# A table of crystals that contain cobalt and their degree of spin polarisation near the Fermi level, net spin moment per atom and density of states near the Fermi level

We calculated the degree of spin polarisation near the Fermi level, net spin moment per atom and density of states near the Fermi level for 6 crystals that contain cobalt with PBEsol in PySCF, and the results are listed below. Keep in mind that the structures were first relaxed with PBE, and only then were the values calculated with another method.

| crystal | structure | degree of spin polarisation (%) | net moment per atom (μB) | DOS within 0.2 eV of the Fermi level (states/eV per atom) |
|---|---|---|---|---|
| Al2CoNi | Heusler | 20 | 0.20 | 0.559 |
| FeCoB2 | Amm2 | 35 | 0.23 | 0.631 |
| Al2CoPt | Heusler | 19 | 0.28 | 0.278 |
| CoRh | P4/mmm | 30 | 0.94 | 1.225 |
| CoRh | WC type | 23 | 1.25 | 1.069 |
| CoRh | CsCl type | 80 | 1.58 | 1.394 |

Crystals with a higher degree of spin polarisation near the Fermi level mostly have a higher density of states near the Fermi level as well. The trend is not followed by FeCoB2 and CoRh (P4/mmm). The degree of spin polarisation near the Fermi level of FeCoB2 is higher (35 %, against 30 % for CoRh (P4/mmm)), while the density of states near the Fermi level of FeCoB2, at 0.631 states/eV per atom, is lower than the 1.225 states/eV per atom of CoRh (P4/mmm).

The crystals that contain rhodium, 3 in all, have a mean density of states near the Fermi level of 1.229 states/eV per atom, while the other crystals have a mean of 0.489 states/eV per atom. The highest density of states near the Fermi level belongs to CoRh (CsCl type) (1.394 states/eV per atom), and the lowest to Al2CoPt (0.278 states/eV per atom).